Crystals of space group R3m: bulk modulus, band gap, lattice parameter a and elastic constant C13

The table lists the bulk modulus, band gap, lattice parameter a and elastic constant C13 of 8 crystals of space group R3m. All values were calculated with PBE+D3(BJ) in CP2K 2026.2.

| crystal | bulk modulus (GPa) | band gap (eV) | a (Å) | C13 (GPa) |
|---|---|---|---|---|
| ZnGeN2 | 150.4 | 0.000 | 3.2121 | 75.03 |
| ZnSnN2 | 127.9 | 0.000 | 3.4184 | 63.48 |
| Al2GaInP4 | 80.5 | 1.283 | 3.9360 | 42.00 |
| GaInSbP | 57.0 | 0.000 | 4.2354 | 29.19 |
| CdSnAsP | 52.4 | 0.000 | 4.2689 | 27.58 |
| BiSb | 40.9 | 0.000 | 4.4609 | 25.72 |
| CdSnBiP | 39.8 | 0.000 | 4.4417 | 17.66 |
| Cd2SbCl | 26.2 | 0.000 | 4.7422 | 15.50 |

Of all crystals listed, ZnGeN2 has the highest elastic constant C13 (75.03 GPa). Cd2SbCl has the lowest elastic constant C13 (15.50 GPa). The ranking by elastic constant C13 matches the ranking by bulk modulus without exception. Averaged over the 3 crystals that contain cadmium, the elastic constant C13 is 20.25 GPa. Averaged over the rest, it is 47.08 GPa. These calculations say nothing about whether all the crystals can be made. A few of them exist only on paper.